# Computed defect formation energy and outward shift of the neighbours for oxygen vacancies

Listed are 10 oxygen vacancies with their defect formation energy and outward shift of the neighbours, each calculated with SevenNet-0 in SevenNet 0.13.0.

```
crystal,crystal structure,defect,defect formation energy (eV),mean outward shift of neighbours (Å)
HfTi3O8,Pm,"O vacancy (site 5 of 8), cell of 23 atoms",6.4,0.04
ZrO2,Pca2_1,"O vacancy (4-fold site), cell of 23 atoms",6.1,0.02
ThSO,P4/nmm,"O vacancy, cell of 23 atoms",5.7,0.13
MgZnO2,Cm,"O vacancy (next to 1 Mg and 3 Zn), +3% biaxial strain in the (11-20) plane, cell of 31 atoms",4.9,-0.01
Ba2CuO2F,R-3m,"O vacancy, cell of 41 atoms",4.8,-0.17
Sr3Ti2O7,I4/mmm,"O vacancy (site 3 of 3), cell of 47 atoms",4.5,0.21
GeO2,Pbcn,"O vacancy, cell of 23 atoms",4.4,-0.03
ZrHfGe2O8,P422,"O vacancy, cell of 23 atoms",4.2,-0.39
SiGe3O8,C2,"O vacancy (site 4 of 4), cell of 23 atoms",3.5,-0.28
SiO2,Pna2_1,"O vacancy (site 2 of 2), cell of 23 atoms",1.1,-0.31
```

No crystal in the table exceeds the defect formation energy of the O vacancy in HfTi3O8 (6.4 eV), and none falls below that of the O vacancy in SiO2 (1.1 eV). Crystals with a larger outward shift of the neighbours tend to have a higher defect formation energy as well. A counterexample is the O vacancy in Sr3Ti2O7, whose outward shift of the neighbours of 0.21 Å is larger than the 0.02 Å of the O vacancy in ZrO2, while its defect formation energy, 4.5 eV, is lower than the 6.1 eV found for the O vacancy in ZrO2. The defects are neutral, and their energies refer to atoms exchanged with the pure elements.